**The maximum atomic spin moments of crystals of space group P4/mmm**

For 15 crystals of space group P4/mmm, the maximum atomic spin moments were calculated with LDA using FLEUR MaX-R8.1, and the results are collected in the following table. Structural relaxation had already been done with PBEsol, and the calculations use those structures. Unlike the other columns, the mean atomic mass is not calculated but follows directly from the formula.

```json
[
  {"crystal": "Hf5Co4Ni", "mean atomic mass (u)": 119, "max. spin moment of an atom (μB)": 0.000},
  {"crystal": "GdIn5Rh", "mean atomic mass (u)": 119, "max. spin moment of an atom (μB)": 6.876},
  {"crystal": "Al2CoCu", "mean atomic mass (u)": 44, "max. spin moment of an atom (μB)": 0.000},
  {"crystal": "Co2PtSi3", "mean atomic mass (u)": 66, "max. spin moment of an atom (μB)": 0.095},
  {"crystal": "HfCrCN", "mean atomic mass (u)": 64, "max. spin moment of an atom (μB)": 1.767},
  {"crystal": "MnFe5Ni6", "mean atomic mass (u)": 57, "max. spin moment of an atom (μB)": 2.404},
  {"crystal": "NiAg", "mean atomic mass (u)": 83, "max. spin moment of an atom (μB)": 0.187},
  {"crystal": "Al2CoNi", "mean atomic mass (u)": 43, "max. spin moment of an atom (μB)": 0.000},
  {"crystal": "TiCrCN", "mean atomic mass (u)": 31, "max. spin moment of an atom (μB)": 0.000},
  {"crystal": "ZrCrCN", "mean atomic mass (u)": 42, "max. spin moment of an atom (μB)": 1.770},
  {"crystal": "Co2NiCu", "mean atomic mass (u)": 60, "max. spin moment of an atom (μB)": 1.606},
  {"crystal": "Co5NiCu2", "mean atomic mass (u)": 60, "max. spin moment of an atom (μB)": 1.567},
  {"crystal": "Eu2TiSnO6", "mean atomic mass (u)": 57, "max. spin moment of an atom (μB)": 6.656},
  {"crystal": "MnIr", "mean atomic mass (u)": 124, "max. spin moment of an atom (μB)": 1.629},
  {"crystal": "TaAlCo2", "mean atomic mass (u)": 81, "max. spin moment of an atom (μB)": 0.000}
]
```

Within this set, the mean atomic mass and the maximum atomic spin moment do not follow each other in any clear way. Replacing one element by the next one down its group, as in TiCrCN 0.000 μB, ZrCrCN 1.770 μB, HfCrCN 1.767 μB, does not shift the maximum atomic spin moment in one direction all the way.